The density, lattice parameter c and mean nearest-neighbour distance shown below were not measured but calculated, with rev-vdW-DF2 in Quantum ESPRESSO 7.5, for 6 crystals of space group P-6m2 that contain carbon. The values of mean atomic mass are not outcomes of the calculations but follow from the formula of each crystal.

```
crystal,mean atomic mass (u),density (g/cm³),c (Å),mean nearest-neighbour distance (Å)
GeSn2C,80.52,6.30,4.76,2.500
TiSiC2,24.99,3.63,4.80,1.917
HfSiC2,57.65,7.33,4.92,2.022
SiPb2C,113.62,6.83,5.47,2.761
ZrSiC2,35.83,3.84,5.94,2.003
SnC,65.36,5.73,6.74,2.080
```

Of all the crystals listed, SnC has the largest lattice parameter c (6.74 Å) and GeSn2C the smallest (4.76 Å). For these crystals, the lattice parameter c varies without any clear link to the density. When only one element changes, moving down a group of the periodic table, we might expect a steady trend. In the series TiSiC2 4.80 Å, ZrSiC2 5.94 Å, HfSiC2 4.92 Å, however, the lattice parameter c neither rises nor falls all the way.